The minimum direct gap and effective electron mass of crystals that contain phosphorus

Using PBE in GPAW, the minimum direct gap and effective electron mass were calculated for 12 crystals that contain phosphorus, and these values make up the table below. For the structures, I used geometries that had been relaxed earlier with PBEsol. It should be said that the mean atomic mass does not come from the calculations but simply from the formula of each crystal.

| crystal | minimum direct gap (eV) | mean atomic mass (u) | electron mass (mₑ) |
|---|---|---|---|
| AlPO4 (P3_221) | 5.88 | 20.33 | 0.51 |
| CsZnPS4 (I-4) | 2.68 | 51.07 | 1.45 |
| AlP (wurtzite) | 2.41 | 28.98 | 0.31 |
| Al2AsP (R3m) | 2.22 | 39.96 | 0.32 |
| LiAgP2S6 (C2) | 1.49 | 36.91 | 1.45 |
| Al4AsP3 (Amm2) | 1.43 | 34.47 | 0.31 |
| Al2AsP (F-43m) | 1.41 | 39.96 | 0.32 |
| RbBa2PCl2 (P-6m2) | 1.40 | 77.00 | 0.37 |
| AlGa2As2P (I-4m2) | 1.39 | 57.87 | 0.09 |
| AlIn2AsP2 (Imm2) | 1.07 | 65.58 | 0.08 |
| Ga4SbAsP2 (I-4) | 0.81 | 67.19 | 0.07 |
| InP (wurtzite) | 0.75 | 72.90 | 0.06 |

The mean effective electron mass of the other crystals is 0.69 mₑ, while the 6 that contain arsenic reach a mean of 0.20 mₑ. In most cases, the crystals with a larger minimum direct gap are also the ones whose effective electron mass is larger, so the two properties tend to rise together. One exception can be seen when comparing AlP with RbBa2PCl2. Although AlP has the larger minimum direct gap (2.41 eV against 1.40 eV), its effective electron mass of 0.31 mₑ is smaller than that of RbBa2PCl2, which is 0.37 mₑ.